## Crystals of space group Pmn2_1 that contain sulfur: volume per atom and lattice parameter b

The table below lists volume per atom and lattice parameter b for 9 crystals of space group Pmn2_1 that contain sulfur, calculated with r2SCAN in the unnamed plane-wave code.

| crystal | volume per atom (Å³) | b (Å) |
|---|---|---|
| CoSbS | 17.02 | 4.8440 |
| Cu2BiSbS4 | 21.43 | 6.1421 |
| MgCu2SiS4 | 18.63 | 6.4061 |
| ZnAu2SiS4 | 21.14 | 7.0871 |
| Ag3AsS4 | 22.59 | 6.9819 |
| Cu2HgSnS4 | 21.33 | 6.7361 |
| ZnAg2SnS4 | 22.97 | 7.1679 |
| FeTeS | 17.27 | 4.8432 |
| Cd2SeS | 27.07 | 7.3729 |

Crystals with a larger lattice parameter b tend to have a larger volume per atom as well, though not without exceptions. Compare ZnAu2SiS4 with Cu2BiSbS4: lattice parameter b 7.0871 Å against 6.1421 Å, so ZnAu2SiS4 has the larger lattice parameter b. Its volume per atom, 21.14 Å³, is still smaller than the 21.43 Å³ of Cu2BiSbS4. The lattice parameter b of Cd2SeS is the largest in the set (7.3729 Å), and that of FeTeS is the smallest (4.8432 Å).

Keep in mind that a calculation like this says nothing about whether each crystal can actually be made, and some are purely hypothetical.